The table lists the mean nearest-neighbour distance and work function of 11 films that contain indium, calculated with WC in SIESTA 5.4.2.

| crystal | film | mean nearest-neighbour distance (Å) | work function (eV) |
|---|---|---|---|
| InAuPd(010) | 7 Å, Au at the surface | 2.752 | 4.67 |
| MgInPb2(100) | 11 Å, In at the surface | 3.177 | 3.74 |
| InPdSn(010) | 7 Å, Sn at the surface | 2.833 | 4.14 |
| In2TlSn3(010) | 10 Å, Tl at the surface | 3.213 | 3.63 |
| InBi(100) | 12 Å, Bi at the surface | 3.151 | 3.89 |
| In2Pd(010) | 7 Å, In at the surface | 2.830 | 4.24 |
| GaInPd(010) | 7 Å, Ga at the surface | 2.698 | 4.38 |
| InSn(010) | 10 Å, In at the surface | 3.205 | 3.87 |
| In5Bi3Sb2(100) | 12 Å, Sb at the surface | 3.079 | 4.06 |
| In5Bi3P2(100) | 12 Å, P at the surface | 2.828 | 4.14 |
| InAg5(10-10) | 7 Å, In at the surface | 2.849 | 4.34 |

The largest work function belongs to InAuPd(010) (4.67 eV), the smallest work function to In2TlSn3(010) (3.63 eV). Crystals with a larger work function mostly have a smaller mean nearest-neighbour distance. Compare InAg5(10-10) with In5Bi3P2(100): the work function is 4.34 eV and 4.14 eV, so InAg5(10-10) has the larger work function. The mean nearest-neighbour distance of InAg5(10-10) (2.849 Å) is nevertheless larger than that of In5Bi3P2(100) (2.828 Å). Of the crystals in the table, 4 contain palladium. Their mean work function is 4.36 eV, against 3.95 eV for the remaining ones.